The density of states near the Fermi level and work function of 12 films with (001) faces that contain nitrogen were computed at the PBE level with CP2K 2026.2. The table below collects the results. Structural relaxation had been done earlier with PBEsol, and those structures were used as input.

```json
[
  {"crystal": "HfN(001)", "crystal structure": "rock salt", "film": "13.5 Å", "DOS within 0.2 eV of the Fermi level (states/eV per atom)": 0.274, "work function (eV)": 2.1},
  {"crystal": "ZrN(001)", "crystal structure": "rock salt", "film": "6.8 Å", "DOS within 0.2 eV of the Fermi level (states/eV per atom)": 0.295, "work function (eV)": 2.3},
  {"crystal": "Zr3CN2(001)", "crystal structure": "Immm", "film": "9.8 Å", "DOS within 0.2 eV of the Fermi level (states/eV per atom)": 0.412, "work function (eV)": 2.6},
  {"crystal": "TiN(001)", "crystal structure": "rock salt", "film": "16.8 Å", "DOS within 0.2 eV of the Fermi level (states/eV per atom)": 0.414, "work function (eV)": 2.9},
  {"crystal": "Ti2NbCN2(001)", "crystal structure": "Immm", "film": "4.6 Å", "DOS within 0.2 eV of the Fermi level (states/eV per atom)": 0.440, "work function (eV)": 3.0},
  {"crystal": "Ti2N(001)", "crystal structure": "rutile", "film": "4.5 Å", "DOS within 0.2 eV of the Fermi level (states/eV per atom)": 1.038, "work function (eV)": 3.2},
  {"crystal": "HfNb2CN2(001)", "crystal structure": "Immm", "film": "14.1 Å", "DOS within 0.2 eV of the Fermi level (states/eV per atom)": 0.371, "work function (eV)": 3.3},
  {"crystal": "Zr2N(001)", "crystal structure": "rutile", "film": "4.9 Å", "DOS within 0.2 eV of the Fermi level (states/eV per atom)": 0.949, "work function (eV)": 3.3},
  {"crystal": "Ti2NbN3(001)", "crystal structure": "Immm", "film": "4.5 Å", "DOS within 0.2 eV of the Fermi level (states/eV per atom)": 0.573, "work function (eV)": 3.4},
  {"crystal": "Nb3CN2(001)", "crystal structure": "Immm", "film": "9.4 Å", "DOS within 0.2 eV of the Fermi level (states/eV per atom)": 0.463, "work function (eV)": 3.4},
  {"crystal": "ScN(001)", "crystal structure": "rock salt", "film": "13.4 Å", "DOS within 0.2 eV of the Fermi level (states/eV per atom)": 0.015, "work function (eV)": 3.6},
  {"crystal": "Ta2N3(001)", "crystal structure": "Pnma", "film": "8.1 Å", "DOS within 0.2 eV of the Fermi level (states/eV per atom)": 0.193, "work function (eV)": 4.5}
]
```

No clear relation between density of states near the Fermi level and work function was seen in this table. Ti2N(001) had the highest density of states near the Fermi level in the table (1.038 states/eV per atom), and ScN(001) had the lowest density of states near the Fermi level (0.015 states/eV per atom).